## Volume per atom and formation energy: results for crystals of four elements

Calculations with PBE in VASP gave volume per atom and formation energy for 12 crystals of four elements, as tabulated below. Unlike the other columns, mean atomic mass follows from the formula alone.

| crystal | volume per atom (Å³) | mean atomic mass (u) | formation energy (eV/atom) |
|---|---|---|---|
| TlAgTeS (P1) | 31.1 | 118 | −0.113 |
| InCu3Ag2Sn2 (Pm) | 18.8 | 95 | 0.069 |
| DyCr6In2Sn4 (Cmmm) | 19.2 | 91 | 0.085 |
| AlGaIn2As4 (Cm) | 26.6 | 78 | −0.299 |
| Ga2In3As3N2 (R3m) | 21.7 | 74 | 0.073 |
| Ta3CrMo2N6 (C2/m) | 10.2 | 73 | −0.698 |
| SrLu2SnO6 (R32) | 14.6 | 65 | −2.734 |
| Sm3AlNiS7 (P6_3) | 21.2 | 63 | −1.860 |
| Hf2Ti3Mo3N8 (Pm) | 10.5 | 56 | −1.163 |
| Si3SnPbC3 (Pm) | 15.9 | 56 | 0.445 |
| LiScNb2O6 (P4/mmm) | 12.5 | 33 | −2.417 |
| YScAl2O6 (R32) | 10.0 | 28 | −3.230 |

- Volume per atom is largest for TlAgTeS (31.1 Å³) and smallest for YScAl2O6 (10.0 Å³).
- Crystals with a higher mean atomic mass mostly have a larger volume per atom as well.
- Ta3CrMo2N6 and Si3SnPbC3 run against this tendency. Ta3CrMo2N6 has the higher mean atomic mass, 73 u against 56 u, yet its volume per atom is smaller: 10.2 Å³ against 15.9 Å³.
- The 3 crystals that contain oxygen have a mean volume per atom of 12.4 Å³. The others average 19.5 Å³.